For each of 11 crystals of space group P4_2/mnm, the shear modulus and minimum optical phonon frequency given in the table were obtained from r2SCAN calculations carried out with VASP 6.6.1.

| crystal | shear modulus (GPa) | min. optical phonon at Γ (cm⁻¹) |
|---|---|---|
| BeO | 138.2 | 189.06 |
| HfO2 | 112.6 | 100.42 |
| AlN | 108.2 | 129.83 |
| SnO2 | 99.6 | 119.37 |
| GaN | 89.0 | 23.21 |
| GaP | 42.3 | 40.12 |
| MgO | 41.3 | 127.72 |
| Ge | 38.2 | 52.98 |
| InP | 23.7 | 17.96 |
| AlAs | 23.2 | 22.74 |
| CdO | 11.9 | 30.63 |

- BeO shows the highest shear modulus in the set, 138.2 GPa, while the lowest shear modulus, 11.9 GPa, is found for CdO.
- A positive relation between minimum optical phonon frequency and shear modulus is apparent. Crystals whose minimum optical phonon frequency is higher generally have a higher shear modulus, though not in every case.
- An exception is Ge. Its minimum optical phonon frequency (52.98 cm⁻¹) is higher than that of GaN (23.21 cm⁻¹), yet its shear modulus, 38.2 GPa, is lower than the 89.0 GPa of GaN.